Crystals of space group P3m1: calculated minimum optical phonon frequency and lattice parameter a

Here you find 10 crystals of space group P3m1 with their minimum optical phonon frequency and lattice parameter a, each calculated with WC in GPAW.

| crystal | min. optical phonon at Γ (cm⁻¹) | a (Å) |
|---|---|---|
| Al3P2N | 87.3 | 3.609 |
| AlGaSbP | 49.5 | 4.097 |
| Al3As2P | 65.1 | 3.968 |
| LiAlS2 | 78.5 | 3.762 |
| MgSnN2 | 126.2 | 3.416 |
| Al3AsP2 | 74.9 | 3.918 |
| ZnHgSe2 | 29.6 | 4.140 |
| ScInN2 | 121.8 | 3.531 |
| Ga3AsP2 | 59.6 | 3.924 |
| AlGaBiSb | 31.0 | 4.392 |

- Sort the table by lattice parameter a, and the minimum optical phonon frequency mostly decreases along it.
- Al3As2P and Ga3AsP2 go against the tendency. The lattice parameter a of Al3As2P is larger (3.968 Å, compared with 3.924 Å), and still its minimum optical phonon frequency is higher: 65.1 cm⁻¹ compared with 59.6 cm⁻¹.
- Of all entries, AlGaBiSb shows the largest lattice parameter a (4.392 Å) and MgSnN2 the smallest (3.416 Å).